# Crystals of space group Cm and their calculated Poisson's ratio, density, bulk modulus and longitudinal speed of sound

The following table summarizes the Poisson's ratio, density, bulk modulus and longitudinal speed of sound calculated for 8 crystals of space group Cm, where every calculation used PET-OMat-S in UPET.

<table>
<tr><th>crystal</th><th>Poisson's ratio</th><th>density (g/cm³)</th><th>bulk modulus (GPa)</th><th>longitudinal speed of sound (km/s)</th></tr>
<tr><td>SrCaLiPt</td><td>0.2521</td><td>4.5</td><td>21</td><td>2.9</td></tr>
<tr><td>SiGe3</td><td>0.1995</td><td>4.5</td><td>63</td><td>5.3</td></tr>
<tr><td>Si9Sn</td><td>0.2281</td><td>2.8</td><td>79</td><td>7.2</td></tr>
<tr><td>InB5P6</td><td>0.2156</td><td>3.6</td><td>122</td><td>8.1</td></tr>
<tr><td>Al3GaIn4N8</td><td>0.2728</td><td>5.6</td><td>145</td><td>6.7</td></tr>
<tr><td>CrPdPt3</td><td>0.2791</td><td>16.5</td><td>153</td><td>4.0</td></tr>
<tr><td>YScN2</td><td>0.2004</td><td>5.1</td><td>169</td><td>8.1</td></tr>
<tr><td>CoNiPt2</td><td>0.3105</td><td>15.7</td><td>186</td><td>4.3</td></tr>
</table>

The bulk modulus ranges from 21 GPa for SrCaLiPt to 186 GPa for CoNiPt2. The density and the bulk modulus tend to increase together, so that crystals whose density is higher mostly show a higher bulk modulus. Not all pairs follow the trend. For SrCaLiPt, the density is higher than for Si9Sn (4.5 g/cm³ against 2.8 g/cm³), while the bulk modulus of SrCaLiPt (21 GPa) is lower than that of Si9Sn (79 GPa).